**Maximum gap near the Fermi level and maximum atomic spin moment of point defects in crystals that contain lead from calculation**

Using VASP with rev-vdW-DF2, the maximum gap near the Fermi level and maximum atomic spin moment were calculated for 8 point defects in crystals that contain lead, and the table below presents them side by side.

| crystal | crystal structure | defect | max. gap near the Fermi level (eV) | max. spin moment of an atom (μB) |
|---|---|---|---|---|
| CdPb2I6 | P3m1 | Ag-doped, cell of 36 atoms | 1.9 | 0.157 |
| PbBr2 | P6_3mc | Br-on-Pb antisite, cell of 24 atoms | 1.8 | 0.929 |
| PbC2O4 | P-1 | N-doped, cell of 28 atoms | 1.1 | 0.263 |
| PbI2 | CdI2 type | I vacancy, −3% biaxial strain in the (0001) plane, cell of 26 atoms | 1.0 | 0.091 |
| ZnPb2O3 | P4mm | 25% In | 0.8 | 0.258 |
| SnPb3O4 | P4mm | Cu-doped, cell of 32 atoms | 0.7 | 0.514 |
| PbO | P4/nmm | 12.5% Ag | 0.7 | 0.363 |
| HgPbS2 | R3m | Cu-doped, cell of 28 atoms | 0.6 | 0.230 |

The two ends of the table in maximum gap near the Fermi level are Ag-doped CdPb2I6, with 1.9 eV, and Cu-doped HgPbS2, with 0.6 eV, the former having the largest maximum gap near the Fermi level and the latter the smallest maximum gap near the Fermi level. For this set of crystals, the maximum atomic spin moment and the maximum gap near the Fermi level vary largely independently of one another. Averaged over the 4 crystals that contain oxygen, the maximum gap near the Fermi level comes to 0.8 eV. The remaining crystals give a mean of 1.3 eV.